Crystals of space group Cm that contain platinum and their computed shear modulus and bulk modulus

The table below lists shear modulus and bulk modulus for 17 crystals of space group Cm that contain platinum, all calculated with MACE-MPA-0 in MACE.

\begin{tabular}{lrr}
\hline
crystal & shear modulus (GPa) & bulk modulus (GPa) \\
\hline
TiNi2Pt2Mo & 87.1 & 230.86 \\
CoNi3Pt2 & 91.8 & 216.71 \\
FePtB & 36.1 & 198.15 \\
Co2Pt5IrSi8 & 82.3 & 197.88 \\
Co2CuPt & 81.7 & 191.55 \\
Co2Pt5RuSi8 & 77.9 & 189.94 \\
Co2NiPt5Si8 & 79.4 & 188.00 \\
Pt8Si7Ge & 63.1 & 187.36 \\
Fe2Ni2Pt & 67.7 & 186.55 \\
Co2Ni4PtIrSi8 & 80.2 & 173.81 \\
NiAuPdPt & 45.9 & 166.17 \\
PdPt7Si4Ge4 & 53.6 & 162.79 \\
Al5Ni2Pt2Ir & 64.9 & 152.48 \\
La2Al6AuPt & 46.1 & 87.01 \\
Pt4Se3S5 & 22.7 & 55.80 \\
Na2Pt4Se3S3 & 10.4 & 33.20 \\
KNaPt4Se3S3 & 9.9 & 21.86 \\
\hline
\end{tabular}

As a rule, crystals with a higher bulk modulus here also have a higher shear modulus, though not every pair follows it. The tendency does not hold for FePtB compared with Co2Ni4PtIrSi8. Although the bulk modulus of FePtB is higher, at 198.15 GPa against 173.81 GPa, its shear modulus of 36.1 GPa is lower than the 80.2 GPa of Co2Ni4PtIrSi8.